We ran PBEsol calculations in VASP for 10 sheets that contain lithium. The table gives the resulting band gap and mean nearest-neighbour distance for each of them.

| crystal | band gap (eV) | mean nearest-neighbour distance (Å) |
|---|---|---|
| LiSbBr4 | 2.00 | 2.75 |
| LiSbSe2 | 0.00 | 2.67 |
| LiBiCl4 | 2.83 | 2.63 |
| LiSe4Br | 0.00 | 2.60 |
| LiBr | 5.35 | 2.50 |
| LiTa2S4 | 0.00 | 2.47 |
| LiGaSeS | 0.00 | 2.44 |
| LiIO4 | 2.55 | 1.82 |
| LiClO4 | 6.02 | 1.55 |
| LiC12 | 0.00 | 1.50 |

Take LiBr and LiTa2S4. Their mean nearest-neighbour distance is almost the same, 2.50 Å and 2.47 Å, but the band gap comes out clearly different, 5.35 eV and 0.00 eV. In this table, the mean nearest-neighbour distance and the band gap show no clear relation to each other. Splitting the table helps here: crystals that contain selenium (3 of them) average 0.00 eV in band gap, the remaining ones 2.68 eV.